# Crystals that contain caesium: effective electron mass and mean nearest-neighbour distance

The table lists the effective electron mass and mean nearest-neighbour distance of 9 crystals that contain caesium, calculated with PBEsol in the unnamed plane-wave code.

\begin{tabular}{lrrr}
\hline
crystal & structure & electron mass (mₑ) & mean nearest-neighbour distance (Å) \\
\hline
Cs2BrCl & P4/mmm & 0.3 & 3.6038 \\
CsPbCl3 & cubic perovskite & 0.3 & 3.0417 \\
CsGeI3 & R3m & 0.2 & 3.0386 \\
CsF & rock salt & 0.4 & 2.9777 \\
CsMgBr3 & P6\_3/mmc & 0.3 & 2.8847 \\
CsKF2 & P4/mmm & 0.5 & 2.8455 \\
Cs2PbS3 & Cmcm & 0.8 & 2.8421 \\
Cs3TlSn2Cl12 & P-4m2 & 0.5 & 2.7038 \\
Cs2RbInF6 & Fm-3m & 0.5 & 2.3908 \\
\hline
\end{tabular}

Cs2BrCl has the largest mean nearest-neighbour distance in the table, 3.6038 Å, and Cs2RbInF6 has the smallest mean nearest-neighbour distance, 2.3908 Å. Compared pair by pair, the crystal whose effective electron mass is larger usually has the smaller mean nearest-neighbour distance. The tendency does not hold for Cs2BrCl and CsGeI3. Although Cs2BrCl has a larger effective electron mass (0.3 mₑ against 0.2 mₑ), its mean nearest-neighbour distance of 3.6038 Å is larger than the 3.0386 Å of CsGeI3. Also compare Cs2PbS3 with Cs2RbInF6. Although the effective electron mass of Cs2PbS3 is larger (0.8 mₑ versus 0.5 mₑ), its mean nearest-neighbour distance is larger (2.8421 Å versus 2.3908 Å).